In the table I have put together the change in volume per atom, density of states near the Fermi level and distance to the site's neighbours of 6 scandium-doped crystals that contain sulfur. I calculated every value myself in VASP at the PBE+D3(BJ) level.

```
crystal    crystal structure                                                                defect  change in volume (%)  DOS within 0.4 eV of the Fermi level (states/eV per atom)  mean distance to neighbours (Å)
VMoSe2S2               P-6m2  Sc-doped, +2.4% biaxial strain in the (0001) plane, cell of 24 atoms                  −1.7                                                        0.5                           2.5041
ReMo3S8                 Pmm2                                            Sc-doped, cell of 24 atoms                   0.7                                                        0.5                           2.4670
TaMoSe2S2               P3m1                                            Sc-doped, cell of 24 atoms                   1.4                                                        0.3                           2.5770
TaWSe2S2                P3m1                                            Sc-doped, cell of 24 atoms                   1.4                                                        0.3                           2.5759
NbWS4                  P-6m2                                            Sc-doped, cell of 24 atoms                   1.6                                                        0.3                           2.5071
NbMoS4                 P-6m2                                            Sc-doped, cell of 24 atoms                   1.7                                                        0.3                           2.5080
```

Of all the crystals in the table, Sc-doped TaMoSe2S2 has the largest distance to the site's neighbours (2.5770 Å) and Sc-doped ReMo3S8 the smallest (2.4670 Å). The distance to the site's neighbours and the density of states near the Fermi level mostly move in opposite directions: when the distance to the site's neighbours is larger, the density of states near the Fermi level is usually lower. Sc-doped VMoSe2S2 and Sc-doped NbMoS4 have nearly the same distance to the site's neighbours (2.5041 Å and 2.5080 Å), but their densities of states near the Fermi level are clearly different, at 0.5 states/eV per atom and 0.3 states/eV per atom. The 3 crystals that contain selenium have a mean distance to the site's neighbours of 2.5523 Å, while the others have a mean of 2.4940 Å.